Below you will find 10 tin-doped crystals, each with its change in volume per atom, density of states near the Fermi level and distance to the site's neighbours. These numbers were calculated, not measured: the method is PBEsol, and the program is GPAW.

<table>
<tr><th>crystal</th><th>crystal structure</th><th>defect</th><th>change in volume (%)</th><th>DOS within 0.4 eV of the Fermi level (states/eV per atom)</th><th>mean distance to neighbours (Å)</th></tr>
<tr><td>Y2AsBr3</td><td>P4/mmm</td><td>Sn-doped, cell of 24 atoms</td><td>2.35</td><td>0.191</td><td>3.060</td></tr>
<tr><td>NbMo2</td><td>CdI2 type</td><td>Sn-doped, cell of 27 atoms</td><td>0.33</td><td>0.874</td><td>2.905</td></tr>
<tr><td>Ti2NbAl3</td><td>P-3m1</td><td>Sn-doped, cell of 36 atoms</td><td>0.98</td><td>0.662</td><td>2.894</td></tr>
<tr><td>KTiPBr2</td><td>P-6m2</td><td>Sn-doped, cell of 35 atoms</td><td>2.51</td><td>0.201</td><td>2.822</td></tr>
<tr><td>MoSiGe</td><td>I4mm</td><td>Sn-doped, cell of 27 atoms</td><td>2.39</td><td>0.192</td><td>2.736</td></tr>
<tr><td>Ge</td><td>diamond</td><td>Sn-doped, cell of 32 atoms</td><td>1.42</td><td>0.041</td><td>2.599</td></tr>
<tr><td>Ga2SbAs</td><td>R3m</td><td>Sn-doped, cell of 28 atoms</td><td>-0.09</td><td>0.126</td><td>2.578</td></tr>
<tr><td>Si14GeC</td><td>P3m1</td><td>Sn-doped, cell of 64 atoms</td><td>0.75</td><td>0.079</td><td>2.490</td></tr>
<tr><td>MoC</td><td>NiAs type</td><td>Sn-doped, cell of 36 atoms</td><td>1.47</td><td>0.357</td><td>2.294</td></tr>
<tr><td>TaC</td><td>rock salt</td><td>Sn-doped, cell of 32 atoms</td><td>1.22</td><td>0.316</td><td>2.251</td></tr>
</table>

In this table, the density of states near the Fermi level and the distance to the site's neighbours are not related in any clear way. The highest density of states near the Fermi level belongs to Sn-doped NbMo2 (0.874 states/eV per atom), and the lowest to Sn-doped Ge (0.041 states/eV per atom). On average, the density of states near the Fermi level is 0.104 states/eV per atom for the 3 crystals that contain germanium and 0.390 states/eV per atom for the remaining ones.